**Table of mean nearest-neighbour distance and surface energy for films with (100) faces**

Here are 12 films with (100) faces. For each one we give the mean nearest-neighbour distance and surface energy, calculated with PET-MAD-S 1.6 in UPET 0.3.1.

```
crystal        crystal structure    film  mean nearest-neighbour distance (Å)  surface energy (J/m²)
InPd2As(100)              Pmn2_1   7.1 Å                                2.532                    1.1
SnSb(100)                 P4/mmm  15.5 Å                                2.974                    0.4
V3B4(100)                   Immm   4.4 Å                                1.928                    4.0
TlAuSe2(100)               I-4m2   3.7 Å                                2.580                    0.2
ZrHfSiGe(100)             Pmn2_1   5.7 Å                                2.577                    1.8
GeO2(100)                 rutile   6.6 Å                                1.838                    1.2
Cu2Pt(100)                  C2/m   7.9 Å                                2.525                    2.0
Ba3Ge2(100)             P4_32_12   6.2 Å                                3.048                    0.5
Zr2Hf3N5(100)               C2/m  18.6 Å                                2.198                    2.6
LiAl3(100)                I4/mmm  10.1 Å                                2.780                    1.0
RhGe(100)                   Pnma   8.5 Å                                2.431                    2.0
Nb2C(100)                   Pnma   5.4 Å                                2.120                    3.1
```

- The mean nearest-neighbour distance and the surface energy mostly move in opposite directions here. Where the mean nearest-neighbour distance is larger, the surface energy is usually lower.
- Compare Zr2Hf3N5(100) with GeO2(100). The mean nearest-neighbour distance is 2.198 Å for Zr2Hf3N5(100) and 1.838 Å for GeO2(100). By the tendency, you would expect the opposite of what we find: the surface energy of Zr2Hf3N5(100) is higher, 2.6 J/m² against 1.2 J/m².
- Ba3Ge2(100) has the largest mean nearest-neighbour distance in the table, at 3.048 Å. GeO2(100) has the smallest mean nearest-neighbour distance, at 1.838 Å.